Calculated electron affinity, band gap and ionisation energy of films that contain oxygen

We report the electron affinity, band gap and ionisation energy of 15 films that contain oxygen, calculated at the PBE level with GPAW.

```
crystal         crystal structure                    film  electron affinity (eV)  band gap (eV)  ionisation energy (eV)
SiGeO4(110)                I4_1md                   6.5 Å                   5.602          2.833                     8.4
NbVO5(100)                 Pmn2_1                   5.6 Å                   5.081          2.164                     7.2
MgO(11-20)               P6_3/mmc                   7.0 Å                   2.307          3.017                     5.3
SnO2(100)                     I-4                  10.0 Å                   6.078          1.849                     7.9
ZnO(001)                rock salt                   8.7 Å                   4.510          0.706                     5.2
Bi2SeO2(100)               I4/mmm                   3.9 Å                   3.497          1.489                     5.0
InCuO2(11-20)                P3m1                   3.5 Å                   4.220          0.824                     5.0
ZrSiO4(110)              I4_1/amd                   7.1 Å                   3.659          4.092                     7.8
CrAuO2(11-20)                R-3m                   4.6 Å                   4.274          0.179                     4.5
ZnCdO2(010)                Pmc2_1                  12.1 Å                   5.044          0.479                     5.5
CaSnO3(001)                  Pnma                  11.2 Å                   4.626          1.443                     6.1
Ag2O(111)                   Pn-3m                   8.3 Å                   4.630          0.517                     5.1
Hf2Ge3O10(001)                  –  7 Å, Hf at the surface                   2.423          1.381                     3.8
ZrO2(100)                I4_1/amd                  10.1 Å                   2.792          3.689                     6.5
HfSnO4(001)                  P2/c                   7.9 Å                   3.799          2.145                     5.9
```

The ionisation energy ranges from 3.8 eV for Hf2Ge3O10(001) to 8.4 eV for SiGeO4(110). As a general tendency, the band gap is larger in crystals whose ionisation energy is higher.

An exception appears for ZnCdO2(010) and Bi2SeO2(100), where ZnCdO2(010) has the higher ionisation energy (5.5 eV against 5.0 eV) but a smaller band gap (0.479 eV against 1.489 eV). Likewise, SnO2(100) combines a higher ionisation energy than MgO(11-20) (7.9 eV compared with 5.3 eV) with a band gap that is smaller (1.849 eV compared with 3.017 eV). The ionisation energy hardly separates MgO(11-20) (5.3 eV) from ZnO(001) (5.2 eV), whereas the band gap does (3.017 eV versus 0.706 eV).